Net spin moments per atom of crystals that contain copper: calculated values

I calculated the net spin moments per atom of 11 crystals that contain copper with LDA, using CP2K 2026.2, and the values are collected below. The crystal structures had been relaxed with PBEsol before these calculations. The mean atomic mass is not a calculated result but follows from the formula.

| crystal | net moment per atom (μB) | mean atomic mass (u) |
|---|---|---|
| K2CuF4 (I4/mmm) | 0.00 | 31.1 |
| CuF2 (rutile) | 0.00 | 33.8 |
| CrCuSn2O6 (R3) | 0.00 | 44.9 |
| Ga4CdCuO8 (F-43m) | 0.07 | 41.6 |
| NiCu (CsCl type) | 0.10 | 61.1 |
| Cr2CuSe4 (spinel) | 0.74 | 69.1 |
| CrCuS2 (R3m) | 0.75 | 44.9 |
| CoCu (CsCl type) | 0.77 | 61.2 |
| CoCu (Fd-3m) | 0.81 | 61.2 |
| CoCu (R-3m) | 0.82 | 61.2 |
| Cr4AlCuSe8 (F-43m) | 0.85 | 66.4 |

- The mean atomic mass and the net spin moment per atom tend to go together: a higher mean atomic mass mostly comes with a larger net spin moment per atom.
- An exception to this tendency: Cr2CuSe4 has a mean atomic mass of 69.1 u, above the 61.2 u of CoCu (Fd-3m), but its net spin moment per atom (0.74 μB) is smaller than that of CoCu (Fd-3m) (0.81 μB).
- The mean net spin moment per atom is 0.80 μB for the 3 crystals that contain cobalt and 0.31 μB for the remaining ones.
- NiCu and CoCu (Fd-3m) are almost equal in mean atomic mass, at 61.1 u and 61.2 u. Their net spin moments per atom, 0.10 μB and 0.81 μB, are clearly apart.